Crystals that contain nickel: formation energy and mean nearest-neighbour distance

The values in this table are calculated formation energy and mean nearest-neighbour distance for 8 crystals that contain nickel, obtained with PET-OMat-S as implemented in UPET 0.3.1.

```
crystal	formation energy (eV/atom)	mean nearest-neighbour distance (Å)
NiIr7 (C2/m)	0.019	2.70
Ni2CuSn (Heusler)	-0.137	2.59
Zn2NiPd (P4/mmm)	-0.387	2.55
Mn2CoNi4Pt (Pmm2)	-0.144	2.52
Al3CoNiRh (P4mm)	-0.764	2.51
Al2CoNi (Heusler)	-0.601	2.49
Ti2TaNiSi4 (Pm)	-0.487	2.42
Ni8PI (P-4)	0.093	2.21
```

- Ni8PI has the highest formation energy, 0.093 eV/atom, while Al3CoNiRh has the lowest, -0.764 eV/atom.
- Sorting the crystals by formation energy reveals no clear pattern in the mean nearest-neighbour distance.
- Splitting the table gives a mean formation energy of -0.503 eV/atom for the 3 crystals that contain cobalt and -0.180 eV/atom for all others.